### Maximum atomic spin moment and lattice parameter a, computed for crystals of space group R3m that contain selenium

Below you'll find the maximum atomic spin moment and lattice parameter a of 7 crystals of space group R3m that contain selenium. Everything was calculated in SIESTA at the PBE level. The mean atomic mass follows directly from the chemical formula, so no calculation was needed for it.

```
crystal    max. spin moment of an atom (μB)  mean atomic mass (u)  a (Å)
FeAgSeO                               3.502                  64.7   3.26
FeAuSe2                               3.423                 102.7   4.11
CdNiSe2                               0.925                  82.3   4.12
MnZnSe2                               4.680                  69.6   4.15
Mn4Te2SeS                             4.642                  73.2   4.25
MnCdSe2                               4.694                  81.3   4.30
MnHgSe2                               4.683                 103.4   4.35
```

The largest maximum atomic spin moment in the table belongs to MnCdSe2, at 4.694 μB, and the smallest to CdNiSe2, at 0.925 μB. In most cases, a crystal with a larger lattice parameter a also has a larger maximum atomic spin moment.

CdNiSe2 and FeAgSeO don't follow the trend. The lattice parameter a of CdNiSe2 is 4.12 Å, that of FeAgSeO 3.26 Å, yet CdNiSe2 has the smaller maximum atomic spin moment: 0.925 μB against 3.502 μB. The 4 crystals that contain manganese have a mean maximum atomic spin moment of 4.675 μB, the rest 2.617 μB.